The following table holds results for 7 films with (11-20) faces that contain copper, namely their density of states near the Fermi level and net spin moment per atom. These were computed with r2SCAN in VASP. The crystal structures used here were relaxed beforehand with PBEsol.

```
crystal          crystal structure                    film  DOS within 0.2 eV of the Fermi level (states/eV per atom)  net moment per atom (μB)
CrCuSe2(11-20)                 R3m                   5.5 Å                                                       0.36                     0.750
NiCu3(11-20)                  R-3m                   5.0 Å                                                       0.50                     0.132
CoCuPt(11-20)                 P3m1                   6.6 Å                                                       0.61                     0.790
NiCu(11-20)                WC type                   7.4 Å                                                       0.74                     0.230
Ni3Cu2Ag(11-20)                  –  7 Å, Ag at the surface                                                       0.76                     0.243
Ni3Cu2Pt(11-20)                  –  7 Å, Pt at the surface                                                       0.87                     0.389
Ni3Cu2Ru(11-20)                  –  7 Å, Ru at the surface                                                       0.88                     0.730
```

Knowing the net spin moment per atom of a crystal in this set says little about its density of states near the Fermi level. At 0.88 states/eV per atom, the density of states near the Fermi level of Ni3Cu2Ru(11-20) is the highest in this set, while CrCuSe2(11-20) has the lowest density of states near the Fermi level, 0.36 states/eV per atom.